The 16 films that contain silicon in the table were treated with r2SCAN in the unnamed code, and their density of states near the Fermi level and work function are given as calculated. The calculations rest on structures relaxed earlier with PBE.

| crystal | crystal structure | film | DOS within 0.2 eV of the Fermi level (states/eV per atom) | work function (eV) |
|---|---|---|---|---|
| Ni2RuSi6(001) | Immm | 5.8 Å | 0.48 | 5.089 |
| CoNiSi2(110) | – | 9 Å, Co at the surface | 0.53 | 4.947 |
| W2MoSi4Ge2(010) | Imm2 | 9.8 Å | 0.54 | 4.899 |
| NiPdSi(10-10) | P-62m | 10.6 Å | 0.31 | 4.741 |
| NiPtSi2(100) | Pmn2_1 | 3.5 Å | 0.57 | 4.646 |
| NiPdSiGe(100) | Pmn2_1 | 6.7 Å | 0.37 | 4.582 |
| Pd2SiGe(001) | P2_1 | 10.7 Å | 0.27 | 4.557 |
| NbReSi(10-10) | P-62m | 6.0 Å | 0.87 | 4.483 |
| Ni2SiGe(010) | – | 12 Å, Ge at the surface | 0.48 | 4.408 |
| NiSi(001) | Pnma | 5.6 Å | 0.64 | 4.403 |
| Ti2SiGe(110) | P2/m | 6.8 Å | 0.68 | 4.306 |
| W2MoSi6(100) | Fmmm | 6.8 Å | 0.63 | 4.294 |
| TiV4Si3(101) | I4/mcm | 4.2 Å | 0.85 | 4.254 |
| VSiGe(110) | F222 | 4.1 Å | 0.60 | 4.178 |
| LaIrSi3(100) | I4mm | 4.3 Å | 0.59 | 4.176 |
| Ba3Al2Si2(010) | Immm | 5.1 Å | 0.95 | 2.246 |

The work function ranges from 2.246 eV for Ba3Al2Si2(010) to 5.089 eV for Ni2RuSi6(001). Ordered by density of states near the Fermi level, the crystals fall roughly into the reverse order of work function. The trend does not hold for NbReSi(10-10) relative to LaIrSi3(100). The density of states near the Fermi level is higher for NbReSi(10-10) (0.87 states/eV per atom) than for LaIrSi3(100) (0.59 states/eV per atom), while the work function is larger for NbReSi(10-10) (4.483 eV) than for LaIrSi3(100) (4.176 eV).